# Calculated substitution energy and change in volume per atom for oxygen-doped crystals that contain nitrogen

Below are substitution energy and change in volume per atom of 10 oxygen-doped crystals that contain nitrogen. All values were calculated in SevenNet with SevenNet-l3i5+D3(BJ).

```json
[
  {"crystal": "Ga3P2N", "crystal structure": "P3m1", "defect": "O-doped, cell of 24 atoms", "substitution energy (eV)": -2.27, "change in volume (%)": 2.55},
  {"crystal": "Si3Ge3N8", "crystal structure": "R3", "defect": "O-doped, cell of 28 atoms", "substitution energy (eV)": -0.48, "change in volume (%)": 1.08},
  {"crystal": "ZnGeN2", "crystal structure": "P3m1", "defect": "O-doped, cell of 36 atoms", "substitution energy (eV)": -2.95, "change in volume (%)": 0.70},
  {"crystal": "Sc3Al2N5", "crystal structure": "R-3m", "defect": "O-doped, cell of 40 atoms", "substitution energy (eV)": -2.73, "change in volume (%)": 0.59},
  {"crystal": "Ga4As2PN", "crystal structure": "I-4", "defect": "O-doped, cell of 32 atoms", "substitution energy (eV)": -1.80, "change in volume (%)": 0.58},
  {"crystal": "AlN", "crystal structure": "wurtzite", "defect": "O-doped, +2.4% biaxial strain in the (0001) plane, cell of 48 atoms", "substitution energy (eV)": -1.60, "change in volume (%)": 0.56},
  {"crystal": "Si3N4", "crystal structure": "P31c", "defect": "O-doped, cell of 28 atoms", "substitution energy (eV)": -0.98, "change in volume (%)": 0.44},
  {"crystal": "GaN", "crystal structure": "zinc blende", "defect": "O-doped, cell of 32 atoms", "substitution energy (eV)": -1.51, "change in volume (%)": 0.37},
  {"crystal": "InAlN2", "crystal structure": "P3m1", "defect": "O-doped, cell of 48 atoms", "substitution energy (eV)": -3.58, "change in volume (%)": 0.06},
  {"crystal": "LaBN2", "crystal structure": "P-1", "defect": "O-doped, cell of 24 atoms", "substitution energy (eV)": -2.90, "change in volume (%)": -0.37}
]
```

Substitution energy and change in volume per atom show no clear relation in this table. The change in volume per atom ranges from −0.37 % for O-doped LaBN2 to 2.55 % for O-doped Ga3P2N. Averaged over the 3 crystals that contain gallium, the change in volume per atom is 1.17 %. Over the others it is 0.44 %.